For 7 crystals that contain lead, we calculated effective hole mass and band gap with PBEsol in FLEUR MaX-R8.1. The results are in the table. Geometries were taken from an earlier relaxation with PBE. The mean atomic mass was not computed. It is taken from each formula.

\begin{tabular}{lrrrr}
\hline
crystal & structure & hole mass (mₑ) & band gap (eV) & mean atomic mass (u) \\
\hline
Pb2SeS & Fd-3m & 0.129 & 0.35 & 131.4 \\
Pb3SeS2 & I4/mmm & 0.135 & 0.34 & 127.4 \\
Mg3SnPb2Se6 & C2/m & 0.229 & 0.57 & 90.0 \\
CdPbTe2 & P3m1 & 0.510 & 0.78 & 143.7 \\
Si3PbC4 & P3m1 & 0.565 & 0.43 & 42.4 \\
CdPbSe2 & P3m1 & 0.634 & 0.90 & 119.4 \\
MgPb2Br6 & P-3m1 & 1.599 & 2.59 & 102.0 \\
\hline
\end{tabular}

The effective hole mass and the band gap mostly go together: a larger effective hole mass usually means a larger band gap. Compare Pb3SeS2 and Pb2SeS. Pb3SeS2 has a larger effective hole mass (0.135 mₑ, against 0.129 mₑ for Pb2SeS), but a smaller band gap (0.34 eV, against 0.35 eV). For the 4 crystals that contain selenium, the band gap averages 0.54 eV. The remaining crystals average 1.27 eV.